**Numerical experiment: density of states near the Fermi level and formation energy of crystals that contain oxygen**

The following table gives the density of states near the Fermi level and formation energy of 9 crystals that contain oxygen. The values are results of PBE calculations carried out in GPAW 26.7.0. The column of mean atomic mass derives from the formula alone, not from the calculations.

| crystal | DOS within 0.2 eV of the Fermi level (states/eV per atom) | formation energy (eV/atom) | mean atomic mass (u) |
|---|---|---|---|
| ZrNbSnO6 (P3m1) | 0.30 | -2.384 | 44.3 |
| WSiO4 (Cmmm) | 0.23 | -2.129 | 46.0 |
| Zn2CuO3 (P3m1) | 0.53 | -1.041 | 40.4 |
| HfNbO4 (P-4m2) | 0.66 | -2.852 | 55.9 |
| CdO (rock salt) | 0.04 | -1.000 | 64.2 |
| HfTi2PbO6 (P4/mmm) | 0.33 | -2.309 | 57.7 |
| MoSnO4F2 (Pmmm) | 0.24 | -1.823 | 39.6 |
| NbSn2SbO6 (P4/mmm) | 0.22 | -1.419 | 54.8 |
| ZrNbO4 (P-4m2) | 0.65 | -2.858 | 41.4 |

- No crystal in the table exceeds HfNbO4 in density of states near the Fermi level (0.66 states/eV per atom), and none falls below CdO (0.04 states/eV per atom).
- The density of states near the Fermi level and the formation energy broadly run against each other: crystals whose density of states near the Fermi level is higher mostly have a lower formation energy.
- An exception is Zn2CuO3: its density of states near the Fermi level is higher than that of WSiO4 (0.53 states/eV per atom against 0.23 states/eV per atom), yet its formation energy is higher (-1.041 eV/atom against -2.129 eV/atom).
- Averaged over the 4 crystals that contain niobium, the density of states near the Fermi level is 0.46 states/eV per atom, against 0.27 states/eV per atom for the others.